The following data cover 11 point defects in crystals that contain lead. For each crystal they give the change in volume per atom and distance to the site's neighbours, calculated with PBEsol in GPAW 26.7.0.

```json
[
  {"crystal": "SnPbTeS", "crystal structure": "R3m", "defect": "Ag-doped, cell of 28 atoms", "change in volume (%)": -2.2, "mean distance to neighbours (Å)": 2.9009},
  {"crystal": "SiGePbC", "crystal structure": "P3m1", "defect": "25% Sb", "change in volume (%)": 4.2, "mean distance to neighbours (Å)": 2.5490},
  {"crystal": "Au2PbP2", "crystal structure": "Cmcm", "defect": "Bi-doped, cell of 30 atoms", "change in volume (%)": 0.1, "mean distance to neighbours (Å)": 3.1832},
  {"crystal": "CdPb3Se4", "crystal structure": "R-3m", "defect": "Bi-doped, cell of 32 atoms", "change in volume (%)": 0.0, "mean distance to neighbours (Å)": 2.9704},
  {"crystal": "SnPb3Te4", "crystal structure": "P4/mmm", "defect": "Au-doped, cell of 32 atoms", "change in volume (%)": -2.1, "mean distance to neighbours (Å)": 3.0234},
  {"crystal": "CaCdPb", "crystal structure": "P-62m", "defect": "16.7% Sc", "change in volume (%)": -1.7, "mean distance to neighbours (Å)": 3.5468},
  {"crystal": "Si5Pb", "crystal structure": "P3m1", "defect": "Al-doped, cell of 24 atoms", "change in volume (%)": -2.1, "mean distance to neighbours (Å)": 2.4112},
  {"crystal": "PbSnS2", "crystal structure": "Pmmm", "defect": "Cl-doped, cell of 24 atoms", "change in volume (%)": 1.7, "mean distance to neighbours (Å)": 3.0383},
  {"crystal": "Pb3SeS2", "crystal structure": "P-3m1", "defect": "In-doped, cell of 24 atoms", "change in volume (%)": -1.5, "mean distance to neighbours (Å)": 2.8285},
  {"crystal": "Li3Pb", "crystal structure": "Fm-3m", "defect": "Bi-doped, cell of 32 atoms", "change in volume (%)": 0.3, "mean distance to neighbours (Å)": 2.8744},
  {"crystal": "Pb2TeS", "crystal structure": "R-3m", "defect": "P-doped, cell of 28 atoms", "change in volume (%)": -1.1, "mean distance to neighbours (Å)": 2.8933}
]
```

No systematic trend links the distance to the site's neighbours to the change in volume per atom in this set. Au-doped SnPb3Te4 and Cl-doped PbSnS2 have nearly the same distance to the site's neighbours, 3.0234 Å and 3.0383 Å. Their changes in volume per atom differ clearly, at -2.1 % and 1.7 %. At 3.5468 Å, the distance to the site's neighbours of CaCdPb with 16.7% Sc is the largest in the set. At 2.4112 Å, that of Al-doped Si5Pb is the smallest.